### Magnesium vacancies, calculated defect formation energy and maximum shift of a host atom

Each row gives defect formation energy and maximum shift of a host atom for one of 13 magnesium vacancies. The numbers were calculated with PBEsol, using the unnamed code.

```
crystal      crystal structure                                                                                 defect  defect formation energy (eV)  max. shift of a host atom (Å)
LaMg7                   P4/mmm      Mg vacancy (site 2 of 4), +2% biaxial strain in the (001) plane, cell of 63 atoms                         1.758                          0.037
MgAl2Cu                   Cmcm                                                           Mg vacancy, cell of 31 atoms                         1.529                          0.064
MgS                     P6_3mc                                             Mg vacancy (site 2 of 4), cell of 47 atoms                         6.244                          0.089
Mg2Ga3Ru                  R-3m                                                           Mg vacancy, cell of 23 atoms                         1.418                          0.119
YMgAg                    P-62m                                                           Mg vacancy, cell of 26 atoms                         1.593                          0.168
MgZnO2                    R-3m                                                           Mg vacancy, cell of 63 atoms                         7.020                          0.171
Mg3Zn2O5                  R-3m                                             Mg vacancy (site 1 of 2), cell of 39 atoms                         7.589                          0.173
Mg2AsI                    P3m1  Mg vacancy (4-fold site), −0.75% biaxial strain in the (0001) plane, cell of 35 atoms                         1.607                          0.229
Mg3Zn5O8                  P3m1                                             Mg vacancy (site 3 of 3), cell of 47 atoms                         8.458                          0.295
MgCdTe2                   P3m1                                                           Mg vacancy, cell of 35 atoms                         3.737                          0.296
CaMg14Nb                 P-6m2                                  Mg vacancy (next to 2 Ca and 10 Mg), cell of 47 atoms                         0.708                          0.332
MgCoO2                      Pc                                                           Mg vacancy, cell of 31 atoms                         4.170                          0.436
Mg3Cd3Te2S4                 Pm                                             Mg vacancy (site 1 of 3), cell of 23 atoms                         4.451                          0.555
```

Of all entries, the Mg vacancy in Mg3Zn5O8 has the highest defect formation energy, 8.458 eV. The Mg vacancy in CaMg14Nb has the lowest one, 0.708 eV. The table shows no clear link between maximum shift of a host atom and defect formation energy. The 3 crystals that contain zinc have a mean defect formation energy of 7.689 eV. The others average 2.721 eV. The maximum shift of a host atom of the Mg vacancy in YMgAg (0.168 Å) is close to that of the Mg vacancy in MgZnO2 (0.171 Å). The defect formation energy, however, is 1.593 eV for the Mg vacancy in YMgAg and 7.020 eV for the Mg vacancy in MgZnO2.